The table below lists the formation energy and minimum direct gap of 11 crystals that contain zinc, which I calculated with rev-vdW-DF2 in CP2K 2026.2.

```
crystal     structure  formation energy (eV/atom)  minimum direct gap (eV)
ZnCd3Te4         P3m1                      -0.488                     0.43
ZnCdSe2         P-4m2                      -0.618                     0.56
ZnSnN2         Pna2_1                      -0.020                     0.19
Mg3ZnS4          R-3m                      -1.318                     1.90
ZnSnSe2         P-6m2                      -0.383                     0.50
Zn3Cd2SeS4        R3m                      -0.776                     0.94
ZnPb2Te3        I-4m2                      -0.205                     0.75
ZnCd3S4          P3m1                      -0.768                     1.02
ZnCd2Te3        I-4m2                      -0.397                     0.60
ZnS          wurtzite                      -0.925                     1.93
ZnCdSe2           R3m                      -0.608                     0.47
```

On the whole, the formation energy is lower where the minimum direct gap is larger. ZnPb2Te3 and ZnCdSe2 (R3m) go against this. ZnPb2Te3 has the larger minimum direct gap of the two, 0.75 eV compared with 0.47 eV, but its formation energy, -0.205 eV/atom, is higher than the -0.608 eV/atom of ZnCdSe2 (R3m). The 4 crystals that contain sulfur have a mean minimum direct gap of 1.45 eV, the others one of 0.50 eV.